For 7 crystals that contain sulfur we calculated the band gap, density, mean nearest-neighbour distance and maximum zone-centre phonon frequency without LO shift with optB88-vdW in VASP. The values are set out in the following table.

\begin{tabular}{lrrrr}
\hline
crystal & band gap (eV) & density (g/cm³) & mean nearest-neighbour distance (Å) & max. phonon at Γ, no LO shift (cm⁻¹) \\
\hline
WS3 (ReO3 type) & 0.00 & 4.5 & 2.3450 & 354.0 \\
MoS2 (P6\_3/mmc) & 0.90 & 4.8 & 2.4195 & 453.6 \\
MoS2 (R3m) & 0.91 & 4.9 & 2.4210 & 449.5 \\
SiS2 (CdI2 type) & 1.39 & 2.8 & 2.3273 & 550.0 \\
Cu2S (Pn-3m) & 1.72 & 4.3 & 2.1462 & 422.3 \\
SnS2 (Ibam) & 1.75 & 3.5 & 2.4517 & 375.9 \\
SiS2 (Ibam) & 2.57 & 2.1 & 2.1511 & 595.4 \\
\hline
\end{tabular}

For band gap, the extremes are SiS2 (Ibam) at 2.57 eV and WS3 at 0.00 eV, the former being the largest and the latter the smallest in the table. The data suggest that the band gap is generally smaller for crystals with a higher density. Compare MoS2 (R3m) with WS3: density 4.9 g/cm³ against 4.5 g/cm³, band gap 0.91 eV against 0.00 eV. Here the higher density comes with a larger band gap, contrary to the tendency.